I used VASP with PBE to calculate the volume per atom and density of 12 crystals of space group P4/mmm. The table collects the results. I did not calculate the mean atomic mass. It follows directly from the formula of each crystal.

```
crystal,mean atomic mass (u),volume per atom (Å³),density (g/cm³)
BaSi4,50,27.05,3.06
AlAs4,65,24.26,4.47
Na2Ta2AlSi,77,23.90,5.36
Ba2NF,77,23.62,5.41
GaSeS2,53,22.80,3.88
Sn2PbO2,95,22.40,7.07
NaCu,43,18.28,3.93
KTiNi4,54,17.85,4.99
BaSc2C2,50,17.31,4.82
AuW,190,16.62,19.02
WGe,128,15.45,13.78
WSiB4,43,9.47,7.46
```

The volume per atom ranges from 9.47 Å³ for WSiB4 to 27.05 Å³ for BaSi4. Crystals with a higher density mostly have a smaller volume per atom.

One deviation concerns Na2Ta2AlSi and NaCu: with 5.36 g/cm³ against 3.93 g/cm³, Na2Ta2AlSi has the higher density, yet its volume per atom, 23.90 Å³, is larger than the 18.28 Å³ of NaCu. Na2Ta2AlSi is denser than NaCu even though its volume per atom is larger. The reason is that its atoms are heavier on average, 77 u against 43 u. The tendency likewise fails for Ba2NF and BaSc2C2. With 5.41 g/cm³, Ba2NF has the higher density of the two (BaSc2C2: 4.82 g/cm³), and still its volume per atom of 23.62 Å³ is larger than the 17.31 Å³ of BaSc2C2. I find Ba2NF to be denser than BaSc2C2 despite its larger volume per atom. Its atoms are heavier on average (77 u against 50 u), and that accounts for the difference. The 3 crystals that contain tungsten have a mean volume per atom of 13.85 Å³, the others one of 21.94 Å³.